## The surface energy and mean nearest-neighbour distance of films with (001) faces

This table gives 11 films with (001) faces and their surface energy and mean nearest-neighbour distance. All values come from PBE calculations run in Quantum ESPRESSO.

| crystal | crystal structure | film | surface energy (J/m²) | mean nearest-neighbour distance (Å) |
|---|---|---|---|---|
| Sc2InN3(001) | Immm | 4.8 Å | 2.884 | 2.250 |
| Ti2O3(001) | Pnma | 16.4 Å | 1.768 | 2.013 |
| HfO2(001) | P2_1/c | 13.1 Å | 1.427 | 2.034 |
| Sc4InN5(001) | I4/m | 9.1 Å | 1.052 | 2.206 |
| Au(001) | fcc | 6.2 Å | 0.912 | 2.916 |
| CuF2(001) | P2_1/c | 4.7 Å | 0.587 | 1.877 |
| Ge(001) | Pm-3m | 13.5 Å | 0.425 | 2.669 |
| MgPb(001) | C2/m | 16.1 Å | 0.351 | 3.191 |
| BaAg2SnS4(001) | I222 | 8.3 Å | 0.204 | 2.538 |
| PbTe(001) | rock salt | 9.8 Å | 0.199 | 3.188 |
| InTe(001) | rock salt | 6.3 Å | 0.107 | 3.045 |

The table shows a tendency. The larger the mean nearest-neighbour distance, the lower the surface energy, in most cases. Sc2InN3(001) goes against this tendency when set beside CuF2(001). Its mean nearest-neighbour distance is larger (2.250 Å against 1.877 Å). Its surface energy is higher (2.884 J/m² against 0.587 J/m²).

A similar mean nearest-neighbour distance does not mean a similar surface energy. Sc2InN3(001) and Sc4InN5(001) have a mean nearest-neighbour distance of 2.250 Å and 2.206 Å, but a surface energy of 2.884 J/m² and 1.052 J/m². The lowest surface energy is found for InTe(001), with 0.107 J/m². The highest is found for Sc2InN3(001), with 2.884 J/m².